## Net spin moments per atom in crystals that contain calcium, computed values

Calculated values only: net spin moments per atom of 10 crystals that contain calcium, obtained with SIESTA at the LDA level. All calculations start from structures relaxed with r2SCAN. Mean atomic masses come from the formulas, not from the calculations.

```
crystal    structure  net moment per atom (μB)  mean atomic mass (u)
Ca2Cr2O5        Pbam                      0.66                  29.3
CaRhO3          Cmcm                      0.12                  38.2
CaNi4O8         R-3m                      0.13                  31.0
Ca2TaFeO6     P4/mmm                      0.34                  41.3
Ca2RuO4         Cmce                      0.15                  35.0
Sr2CaRuO6       I4/m                      0.18                  41.2
Ca2Mn2O5        Pbam                      0.88                  30.0
Ca2Co2O5        Pbam                      0.49                  30.9
CaFeSbF       P4/nmm                      0.63                  59.2
Ca2TiVO6      P4/mmm                      0.04                  27.5
```

Within this set, the net spin moment per atom cannot be read off from the mean atomic mass. Of all entries, Ca2Mn2O5 has the largest net spin moment per atom (0.88 μB) and Ca2TiVO6 the smallest (0.04 μB). With mean atomic masses of 31.0 u and 30.9 u, CaNi4O8 and Ca2Co2O5 are close, but their net spin moments per atom of 0.13 μB and 0.49 μB are not.